This table collects the calculated formation energy, density and mean nearest-neighbour distance of 11 crystals of four elements. SIESTA 5.4.2 serves for all calculations, which use RPBE.

| crystal | formation energy (eV/atom) | density (g/cm³) | mean nearest-neighbour distance (Å) |
|---|---|---|---|
| ZrWO4F2 (Pmmm) | -2.65 | 4.8 | 1.944 |
| Sr2TiSnO6 (P4/mmm) | -2.62 | 5.4 | 2.165 |
| Na2TaNbO6 (P4/mmm) | -2.57 | 5.4 | 2.163 |
| ScGaCu2O4 (P-3m1) | -1.78 | 5.0 | 1.942 |
| TiPbSO2 (P4/mmm) | -1.68 | 6.5 | 2.273 |
| Ti2VW2N5 (I4mm) | -0.90 | 9.8 | 2.108 |
| Ba2AgAuBi2 (P-3m1) | -0.77 | 7.8 | 3.207 |
| Zr4Co4BiSb3 (P-43m) | -0.57 | 8.3 | 2.666 |
| LaAlAu3Si (P2/m) | -0.52 | 10.6 | 2.808 |
| Hg5TeSe2S2 (R3m) | -0.29 | 6.9 | 2.712 |
| LiPtClO6 (P312) | -0.04 | 5.3 | 1.895 |

- The highest density belongs to LaAlAu3Si (10.6 g/cm³) and the lowest density to ZrWO4F2 (4.8 g/cm³).
- The density and the mean nearest-neighbour distance follow a common trend: where the density is higher, the mean nearest-neighbour distance is usually larger too.
- The trend does not hold for Ti2VW2N5 and TiPbSO2. Although the density of Ti2VW2N5 is higher (9.8 g/cm³ against 6.5 g/cm³), its mean nearest-neighbour distance is smaller (2.108 Å against 2.273 Å).
- We find a further counterexample in LiPtClO6 and ZrWO4F2. With 5.3 g/cm³, LiPtClO6 has the higher density, while ZrWO4F2 reaches 4.8 g/cm³. The mean nearest-neighbour distance of LiPtClO6, however, is smaller, at 1.895 Å compared with 1.944 Å for ZrWO4F2.
- We split the table into the 6 crystals that contain oxygen and the others. Their mean density is 5.4 g/cm³ and 8.7 g/cm³, respectively.

RPBE usually gives volumes slightly larger than measured, and so densities slightly too low. These calculations do not show whether all of these crystals can be made, and some of them exist only on paper.